Using VASP with PBE+U, I obtained maximum atomic spin moment and volume per atom for 8 crystals that contain oxygen. These are listed in the table. I did not calculate the mean atomic mass. It is taken from the formula of each crystal. The results do not establish that all of these crystals can be made. Some of them are only known on paper.

```
crystal                 max. spin moment of an atom (μB)  volume per atom (Å³)  mean atomic mass (u)
Na2Ti3CoO8 (R3)                                     2.66                 12.70                  26.9
K2V5O13 (I4mm)                                      0.97                 17.44                  27.0
AlFe2O4 (spinel)                                    4.14                 10.37                  29.0
V4CdO10 (C2/m)                                      1.02                 13.00                  31.7
K6FeO4 (P6_3mc)                                     4.13                 21.49                  32.2
Mn3CoCu2O8 (P2/c)                                   3.92                 10.76                  34.2
Rb2Na4Mn2O5 (P4_2/mnm)                              4.36                 18.04                  34.8
YMn2BiO7 (Imma)                                     3.23                 11.90                  47.3
```

Of all the crystals, K6FeO4 has the largest volume per atom, at 21.49 Å³, and AlFe2O4 has the smallest, at 10.37 Å³. Within this set, the volume per atom does not follow the mean atomic mass in any recognizable manner.